Listed below are the calculated defect formation energy, outward shift of the neighbours and maximum shift of a host atom of 10 point defects in crystals that contain arsenic. The calculations were done with PET-OMat-S in UPET.

\begin{tabular}{lrrrrr}
\hline
crystal & crystal structure & defect & defect formation energy (eV) & mean outward shift of neighbours (Å) & max. shift of a host atom (Å) \\
\hline
Al6AsP5 & Pm & P vacancy (site 3 of 5), cell of 23 atoms & 3.876 & -0.074 & 0.28 \\
Al3As2P & P3m1 & As vacancy (site 2 of 2), cell of 53 atoms & 3.592 & -0.115 & 0.27 \\
NiAsP & Pca2\_1 & Ni vacancy, cell of 23 atoms & 3.320 & 0.004 & 0.10 \\
Ga4Sb3As & Amm2 & As vacancy, cell of 31 atoms & 2.679 & 0.035 & 0.67 \\
Al3SbAs2 & Imm2 & Sb-on-Al antisite (next to 3 As and 1 Sb), cell of 30 atoms & 1.984 & 0.272 & 0.34 \\
Al2Ga4SbAs5 & P3m1 & As-on-Ga antisite (site 4 of 4), cell of 36 atoms & 1.786 & 0.121 & 0.14 \\
Li2Zn2AsP & R3m & Li vacancy (10-fold site), +1.2\% biaxial strain in the (0001) plane, cell of 23 atoms & 1.609 & -0.052 & 0.11 \\
GaIn3As4 & P-43m & As-on-In antisite, cell of 32 atoms & 1.415 & -0.033 & 0.04 \\
Ga6Sb2As3P & Cm & Ga-on-As antisite (site 3 of 3), cell of 24 atoms & 1.364 & -0.025 & 0.09 \\
AlInAsP & Pmm2 & As-on-P antisite, cell of 32 atoms & 0.144 & 0.069 & 0.08 \\
\hline
\end{tabular}

- Looking down the table, one sees that the maximum shift of a host atom mostly follows the defect formation energy: crystals with a higher defect formation energy usually have a larger maximum shift of a host atom.
- A comparison of the P vacancy in Al6AsP5 with the As vacancy in Ga4Sb3As runs against this tendency: the P vacancy in Al6AsP5 has a higher defect formation energy (3.876 eV against 2.679 eV), and yet its maximum shift of a host atom, 0.28 Å, is smaller than the 0.67 Å of the As vacancy in Ga4Sb3As.
- The highest defect formation energy in the table belongs to the P vacancy in Al6AsP5, with 3.876 eV, and the lowest defect formation energy to the As-on-P antisite in AlInAsP, with 0.144 eV.